We calculate the maximum atomic spin moment, density of states near the Fermi level and work function of 7 films that contain gallium. We use PBE and run the calculations in SIESTA 5.4.2. The table below shows the results.

```
crystal,crystal structure,film,max. spin moment of an atom (μB),DOS within 0.2 eV of the Fermi level (states/eV per atom),work function (eV)
Al3Ga2Co5(110),–,"10 Å, Ga at the surface",0.17,0.6,4.65
Ti2AlGa(110),–,"8 Å, Ga at the surface",0.43,1.0,3.61
Ga3CoPt2(001),–,"8 Å, Co at the surface",1.12,0.7,4.56
GaCoAgO3(100),Pmn2_1,8.0 Å,2.73,0.4,4.83
Ga2Fe3Co5(110),–,"10 Å, Ga at the surface",2.82,0.5,4.47
MnGa(110),P4/mmm,3.8 Å,3.54,1.0,4.16
MnGaNi2(100),I4/mmm,3.8 Å,4.07,0.6,4.02
```

The table shows a trend. The density of states near the Fermi level is usually lower in crystals whose work function is larger. An exception is Al3Ga2Co5(110) against Ga2Fe3Co5(110). Its work function is larger (4.65 eV against 4.47 eV), yet its density of states near the Fermi level is higher (0.6 states/eV per atom against 0.5 states/eV per atom). The work function of GaCoAgO3(100) is 4.83 eV. This is the largest value here. The smallest value belongs to Ti2AlGa(110), at 3.61 eV. The 4 crystals that contain cobalt have a mean work function of 4.63 eV. The others have a mean of 3.93 eV.